For 14 crystals that contain iron, we calculated the formation energy, volume per atom, net spin moment per atom and density with PBEsol, using VASP. The results are collected in the table below.

```
crystal         structure  formation energy (eV/atom)  volume per atom (Å³)  net moment per atom (μB)  density (g/cm³)
Fe5SnN6              C2/m                      0.2354                   9.0                       1.0             7.42
Fe6NiPd            P4/mmm                      0.0780                  11.7                       2.1             8.86
FeCoPdIr             Pmmm                      0.0597                  12.7                       1.2            13.54
Fe5Co3Ni2          P4/mmm                      0.0229                  11.0                       2.0             8.66
MnFeCoNi             P4mm                      0.0026                  10.3                       0.9             9.17
GaFe2Ir           Heusler                     -0.0060                  12.6                       1.3            12.32
Fe5Ni4AgPt2          Pmm2                     -0.0176                  12.1                       1.4            11.55
Fe3Co3Ni3PdPt2         Pm                     -0.0333                  11.9                       1.3            11.85
MnFeW2Si4          Pmc2_1                     -0.1333                  13.0                       0.2             9.46
FeSi               P6/mmm                     -0.4114                  12.6                       0.5             5.52
FeNi2O4            spinel                     -1.0682                   9.5                       0.3             5.91
FePO4              P3_121                     -1.8690                  14.2                       0.8             2.94
TiFeO3               Cmcm                     -2.1740                   9.5                       0.8             5.30
SrCaNbFeO6          F-43m                     -2.6205                  11.4                       0.1             5.45
```

Of all the entries, Fe6NiPd reaches the largest net spin moment per atom (2.1 μB), while SrCaNbFeO6 has the smallest net spin moment per atom (0.1 μB). Crystals with a higher formation energy tend to have a larger net spin moment per atom as well, though not necessarily without exceptions. One departure concerns Fe5SnN6 and Fe5Ni4AgPt2. With 0.2354 eV/atom, Fe5SnN6 has a higher formation energy than Fe5Ni4AgPt2 with -0.0176 eV/atom, but its net spin moment per atom is smaller: 1.0 μB compared with 1.4 μB. MnFeW2Si4 and TiFeO3 form a further exception. At -0.1333 eV/atom, MnFeW2Si4 has a higher formation energy than TiFeO3, which reaches -2.1740 eV/atom. Its net spin moment per atom, however, is smaller than that of TiFeO3, with 0.2 μB against 0.8 μB. Of the crystals listed, 4 contain oxygen. Their net spin moment per atom averages 0.5 μB, against 1.2 μB for the remaining ones.